# Crystals that contain cobalt: density of states near the Fermi level and net spin moment per atom

The table holds calculated density of states near the Fermi level and net spin moment per atom. It covers 15 crystals that contain cobalt. The method is LAK, and the program is VASP. The structures used here come from an earlier relaxation with r2SCAN. Some crystals in this set exist only on paper. Calculations of this kind cannot tell which ones can be made.

| crystal | DOS within 0.2 eV of the Fermi level (states/eV per atom) | net moment per atom (μB) |
|---|---|---|
| ZrCoF6 (Fm-3m) | 0.96 | 0.38 |
| CoRu3 (Pmm2) | 0.93 | 0.36 |
| Co2Sn (P6_3/mmc) | 0.88 | 1.00 |
| CoPtMo2 (P3m1) | 0.79 | 0.39 |
| Co5Pd (P-3m1) | 0.70 | 1.64 |
| Co7Ni (Pmm2) | 0.70 | 1.66 |
| Co6NiIr (P-6m2) | 0.69 | 1.59 |
| InCo2 (P6_3/mmc) | 0.67 | 1.17 |
| Mg2Fe3Co3C2 (P-4m2) | 0.63 | 1.14 |
| AlCoRu (half-Heusler) | 0.62 | 0.96 |
| CrAl2FeCo4 (R-3m) | 0.58 | 1.04 |
| Co6NiPt (P-6m2) | 0.55 | 1.51 |
| CoRhAs (P-62m) | 0.52 | 0.58 |
| Al2FeCo4W (R-3m) | 0.29 | 1.00 |
| CoSi (CsCl type) | 0.11 | 0.48 |

Knowing the density of states near the Fermi level of a crystal here says little about its net spin moment per atom. The net spin moment per atom ranges from 0.36 μB for CoRu3 to 1.66 μB for Co7Ni. The 3 crystals that contain nickel have a mean net spin moment per atom of 1.59 μB. The others have a mean of 0.84 μB.